For 6 films with (11-20) faces that contain carbon, the minimum direct gap and mean nearest-neighbour distance given below were obtained from PBE calculations carried out in VASP.

<table>
<tr><th>crystal</th><th>crystal structure</th><th>film</th><th>minimum direct gap (eV)</th><th>mean nearest-neighbour distance (Å)</th></tr>
<tr><td>BaCO3(11-20)</td><td>R3m</td><td>10.8 Å</td><td>3.957</td><td>1.5888</td></tr>
<tr><td>KCaCO3F(11-20)</td><td>P-6m2</td><td>5.2 Å</td><td>3.839</td><td>1.7986</td></tr>
<tr><td>Al2CO(11-20)</td><td>P-6m2</td><td>5.2 Å</td><td>2.432</td><td>1.9430</td></tr>
<tr><td>SiSnC2(11-20)</td><td>P3m1</td><td>8.4 Å</td><td>0.305</td><td>1.9557</td></tr>
<tr><td>Cs2PtC2(11-20)</td><td>P-3m1</td><td>11.5 Å</td><td>1.070</td><td>2.1662</td></tr>
<tr><td>In2CS(11-20)</td><td>R3m</td><td>3.8 Å</td><td>1.472</td><td>2.2342</td></tr>
</table>

A larger minimum direct gap is, for most entries, accompanied by a smaller mean nearest-neighbour distance. Compared with SiSnC2(11-20), In2CS(11-20) combines a larger minimum direct gap (1.472 eV versus 0.305 eV) with a larger mean nearest-neighbour distance (2.2342 Å versus 1.9557 Å), contrary to the tendency stated above. BaCO3(11-20) and SiSnC2(11-20) mark the two ends of the minimum direct gap range, at 3.957 eV and 0.305 eV respectively. Among the entries, 3 crystals contain oxygen. Their mean minimum direct gap is 3.409 eV, against 0.949 eV for the rest of the table.